# Crystals that contain indium: Fermi velocity and mean nearest-neighbour distance

The Fermi velocity and mean nearest-neighbour distance of 7 crystals that contain indium are shown below. They were computed with Quantum ESPRESSO at the PBE level.

\begin{tabular}{lrrr}
\hline
crystal & structure & mean Fermi velocity (×10⁵ m/s) & mean nearest-neighbour distance (Å) \\
\hline
InSn & P4/mmm & 10.85 & 3.195 \\
InCuAgPd & P3m1 & 8.32 & 2.735 \\
ScInBiN & P3m1 & 4.14 & 2.302 \\
LiInS & P4/mmm & 6.31 & 2.559 \\
InPd2Sb & P-6m2 & 6.76 & 2.762 \\
InAg & CsCl type & 12.10 & 3.047 \\
In2CO & R-3m & 4.80 & 2.378 \\
\hline
\end{tabular}

The table shows a tendency. The higher the Fermi velocity, the larger the mean nearest-neighbour distance, in most cases. The tendency does not hold for InCuAgPd and InPd2Sb. The Fermi velocity of InCuAgPd is higher: 8.32 ×10⁵ m/s against 6.76 ×10⁵ m/s. But its mean nearest-neighbour distance is smaller: 2.735 Å against 2.762 Å.